### Crystals of two elements: Fermi velocity, mean nearest-neighbour distance and density of states near the Fermi level

Here you find calculated Fermi velocity, mean nearest-neighbour distance and density of states near the Fermi level for 15 crystals of two elements. The method is PBEsol, and the program is the unnamed code.

| crystal | structure | mean Fermi velocity (×10⁵ m/s) | mean nearest-neighbour distance (Å) | DOS within 0.2 eV of the Fermi level (states/eV per atom) |
|---|---|---|---|---|
| Pt3Sn | Cu3Au type | 3.161 | 2.833 | 0.296 |
| LiZr | CsCl type | 3.301 | 2.877 | 1.016 |
| CrNi3 | Fm-3m | 2.010 | 2.403 | 1.114 |
| NaIn | Fd-3m | 7.455 | 3.166 | 0.233 |
| Pt3Mo | I4/mmm | 4.266 | 2.733 | 0.771 |
| WN | NiAs type | 4.688 | 2.172 | 0.631 |
| Ge2O | CdI2 type | 9.741 | 2.290 | 0.360 |
| Ni2Pt | Immm | 2.724 | 2.538 | 1.488 |
| AgAu3 | Cmmm | 11.603 | 2.878 | 0.296 |
| InPd3 | Cu3Au type | 3.564 | 2.807 | 0.796 |
| CrNi3 | I4/mmm | 2.479 | 2.444 | 0.948 |
| GdS | rock salt | 4.610 | 2.762 | 0.771 |
| InAu3 | Cu3Au type | 11.614 | 2.938 | 0.314 |
| NbRu | CsCl type | 3.246 | 2.719 | 1.503 |
| FePt | P4/mmm | 5.107 | 2.657 | 0.639 |

The density of states near the Fermi level spans from 0.233 states/eV per atom for NaIn to 1.503 states/eV per atom for NbRu. As a rule, a higher Fermi velocity comes with a lower density of states near the Fermi level. There may be exceptions.

Compare GdS (Fermi velocity 4.610 ×10⁵ m/s, density of states near the Fermi level 0.771 states/eV per atom) with Pt3Sn (Fermi velocity 3.161 ×10⁵ m/s, density of states near the Fermi level 0.296 states/eV per atom). GdS has the higher Fermi velocity, yet the higher density of states near the Fermi level. Split the table into two groups. The 3 crystals that contain nickel have a mean density of states near the Fermi level of 1.183 states/eV per atom. The rest have a mean of 0.635 states/eV per atom.